## Table of longitudinal speed of sound and volume per atom: crystals that contain barium

The table lists longitudinal speed of sound and volume per atom for 10 crystals that contain barium, calculated with LDA in Quantum ESPRESSO. Mean atomic mass comes from the formula, not from the calculations.

```
crystal	structure	longitudinal speed of sound (km/s)	volume per atom (Å³)	mean atomic mass (u)
BaTe	rock salt	3.359	40.6	132.5
BaPb3Se4	Pm-3m	3.416	29.3	134.4
Ba3CdF8	Pm-3m	4.608	17.0	56.4
BaTiS3	R3m	5.361	21.1	56.3
BaSr3O4	Pm-3m	5.577	17.4	58.0
BaTaO3	cubic perovskite	6.206	13.3	73.3
Ba2TaAlO6	Fm-3m	6.604	12.3	57.9
BaMg3O4	Pm-3m	6.945	13.3	34.3
BaZrO3	cubic perovskite	6.998	14.3	55.3
BaSrTi2O6	Fm-3m	7.918	11.9	41.7
```

The highest longitudinal speed of sound belongs to BaSrTi2O6 (7.918 km/s), the lowest to BaTe (3.359 km/s). The volume per atom is mostly smaller where the longitudinal speed of sound is higher. Compare BaZrO3 with Ba2TaAlO6. With 6.998 km/s, BaZrO3 has the higher longitudinal speed of sound (against 6.604 km/s), yet its volume per atom of 14.3 Å³ is larger than the 12.3 Å³ of Ba2TaAlO6.